Lattice parameter b and lattice parameter a of crystals of space group Pnnm that contain boron

The table lists 7 crystals of space group Pnnm that contain boron. For each crystal it gives the lattice parameter b and lattice parameter a. All values were calculated with PET-OMat-S in UPET 0.3.1.

```
crystal  b (Å)  a (Å)
Pt2B     5.668   4.28
FeB4     5.281   4.51
Mg3B2O6  5.459   4.54
RuB4     5.531   4.68
CrB4     5.462   4.72
Ag2B     5.358   4.83
In2B     5.924   5.25
```

Of all crystals here, In2B has the largest lattice parameter b. Its value is 5.924 Å. The smallest lattice parameter b is that of FeB4, at 5.281 Å. In this table, the lattice parameter b and the lattice parameter a show no clear relation.